I calculated the band gap, density and mean nearest-neighbour distance of 8 crystals that contain arsenic with r2SCAN+rVV10, using VASP, and collected the results in the following table. The mean atomic mass was not calculated in the runs. It was worked out from the chemical formula.

| crystal | structure | mean atomic mass (u) | band gap (eV) | density (g/cm³) | mean nearest-neighbour distance (Å) |
|---|---|---|---|---|---|
| In4SbAsP2 | Pmm2 | 89.7 | 0.3 | 5.3 | 2.62 |
| MoAs | WC type | 85.4 | 0.0 | 8.8 | 2.55 |
| TaNb3As2P2 | Cm | 83.9 | 0.0 | 8.3 | 2.56 |
| Ga2In2AsP3 | Pm | 67.1 | 0.7 | 4.8 | 2.43 |
| Al2GaSbAs2 | P3m1 | 65.9 | 0.3 | 4.4 | 2.49 |
| GaBAs2 | Aem2 | 57.6 | 0.1 | 4.3 | 2.05 |
| In2B2AsN3 | Pmm2 | 46.0 | 0.0 | 5.8 | 1.85 |
| BAs | zinc blende | 42.9 | 1.3 | 5.2 | 2.07 |

The largest mean nearest-neighbour distance in the table was found for In4SbAsP2, at 2.62 Å, while the smallest mean nearest-neighbour distance was that of In2B2AsN3, at 1.85 Å. I found that a larger mean nearest-neighbour distance usually went together with a higher mean atomic mass. This did not hold for TaNb3As2P2 and MoAs. The mean nearest-neighbour distance of TaNb3As2P2 was larger, 2.56 Å against 2.55 Å, yet its mean atomic mass was lower, 83.9 u against 85.4 u.